Survey of films with (11-20) faces: electron affinity, minimum direct gap and mean nearest-neighbour distance

Calculations with PBEsol in GPAW 26.7.0 give the electron affinity, minimum direct gap and mean nearest-neighbour distance of the 10 films with (11-20) faces listed below.

| crystal | crystal structure | film | electron affinity (eV) | minimum direct gap (eV) | mean nearest-neighbour distance (Å) |
|---|---|---|---|---|---|
| K4TeSe(11-20) | R-3m | 8.3 Å | 2.06 | 1.7 | 3.26 |
| LiInTe2(11-20) | P3m1 | 9.0 Å | 4.46 | 1.1 | 2.70 |
| Cd2TeSe(11-20) | R3m | 11.1 Å | 4.25 | 1.2 | 2.64 |
| InTlS2(11-20) | P6_3/mmc | 9.6 Å | 4.01 | 0.7 | 2.64 |
| GaAuTe2(11-20) | R3m | 8.9 Å | 4.39 | 0.6 | 2.62 |
| MgCdSe2(11-20) | R-3m | 7.9 Å | 4.50 | 0.6 | 2.60 |
| CaAl2Si2(11-20) | P-3m1 | 8.3 Å | 3.57 | 0.8 | 2.57 |
| MgZnSe2(11-20) | P3m1 | 6.1 Å | 3.48 | 2.5 | 2.43 |
| Si7C(11-20) | P3m1 | 7.3 Å | 4.54 | 0.5 | 2.15 |
| VGaC2(11-20) | R3m | 8.2 Å | 3.99 | 0.7 | 1.88 |

There is a tendency for the minimum direct gap to be smaller in crystals whose electron affinity is larger. The tendency does not hold for LiInTe2(11-20) and InTlS2(11-20). The electron affinity of LiInTe2(11-20) is larger (4.46 eV against 4.01 eV), but its minimum direct gap is larger (1.1 eV against 0.7 eV). Of all entries, Si7C(11-20) shows the largest electron affinity and K4TeSe(11-20) the smallest electron affinity.